Results of a calculation of density, volume per atom and formation energy for crystals that contain molybdenum

For this numerical experiment the density, volume per atom and formation energy of 17 crystals that contain molybdenum were calculated with PBEsol, using VASP, and the results are collected in the following table. The mean atomic mass listed for each crystal follows from its formula alone and does not come from the calculations.

```
crystal            density (g/cm³)  volume per atom (Å³)  mean atomic mass (u)  formation energy (eV/atom)
Li2HfMoO4 (P-6m2)             7.60                 9.618                    44                      −2.243
Re2MoO9 (P-3m1)               6.31                13.434                    51                      −1.778
Ti3V2MoN6 (Pmm2)              6.45                 9.124                    35                      −1.427
Ti3CrMo2N6 (P-6)              6.54                 9.980                    39                      −1.087
WMoS3O (Amm2)                 6.80                15.947                    65                      −0.799
TiNbMoC2 (R3m)                7.27                11.906                    52                      −0.592
NbMo3N4 (Cmmm)                9.06                10.005                    55                      −0.513
FeMoB2 (Pmc2_1)               7.91                 9.099                    43                      −0.436
VMo3C2 (Pc)                   8.49                11.825                    60                      −0.307
WMo5C6 (Amm2)                 9.98                10.203                    61                      −0.226
NbCo2Mo (Cmmm)                9.81                12.983                    77                      −0.039
W3Mo5 (C2/m)                 13.81                15.496                   129                      −0.007
W6Mo (C2/m)                  18.14                15.675                   171                      −0.001
MnNi2Mo (Pmmm)                9.41                11.835                    67                       0.001
AgPtMo2 (Pmm2)               13.48                15.240                   124                       0.082
TiCu2AgMo (I4mm)              8.93                14.091                    76                       0.155
MoSnPbC (P3m1)                8.84                20.372                   108                       0.916
```

- The formation energy of MoSnPbC, 0.916 eV/atom, is the highest in the set, whereas that of Li2HfMoO4, −2.243 eV/atom, is the lowest.
- As a rule, though not without exceptions, the crystals with a higher formation energy are also those with a higher mean atomic mass.
- An exception to the trend appears when TiCu2AgMo is compared with W3Mo5. The formation energy of TiCu2AgMo, 0.155 eV/atom, is higher than that of W3Mo5, −0.007 eV/atom, and still its mean atomic mass is lower, 76 u against 129 u.
- If only the 3 crystals that contain oxygen are considered, the average formation energy is −1.607 eV/atom, whereas the other crystals give an average of −0.249 eV/atom.